# Crystals that contain germanium: lattice thermal conductivity at 300 K, shear modulus and elastic constant C44

This table holds calculated lattice thermal conductivity at 300 K, shear modulus and elastic constant C44 for 7 crystals that contain germanium. The method was PBEsol, and the program VASP.

```
crystal             lattice thermal conductivity at 300 K (W/(m K))  shear modulus (GPa)  C44 (GPa)
Si9Ge (I-4)                                                    45.0                   61      73.17
Sr6GeO8 (Fm-3m)                                                 4.2                   58      52.66
SiGe2 (I4_1/amd)                                               52.9                   55      66.56
CdGeP2 (I-42d)                                                 13.5                   37      49.48
CdGeAs2 (I-42d)                                                 6.8                   29      38.37
ZnCu2GeTe4 (I-42m)                                              9.9                   24      32.77
Cu2HgGeTe4 (I-42m)                                              3.1                   21      29.81
```

As a tendency, the crystals whose lattice thermal conductivity at 300 K is higher also show a higher elastic constant C44. Against the tendency, ZnCu2GeTe4 shows a higher lattice thermal conductivity at 300 K than Sr6GeO8 (9.9 W/(m K) against 4.2 W/(m K)) together with a lower elastic constant C44 (32.77 GPa against 52.66 GPa). Among these crystals the lattice thermal conductivity at 300 K is highest for SiGe2 (52.9 W/(m K)) and lowest for Cu2HgGeTe4 (3.1 W/(m K)).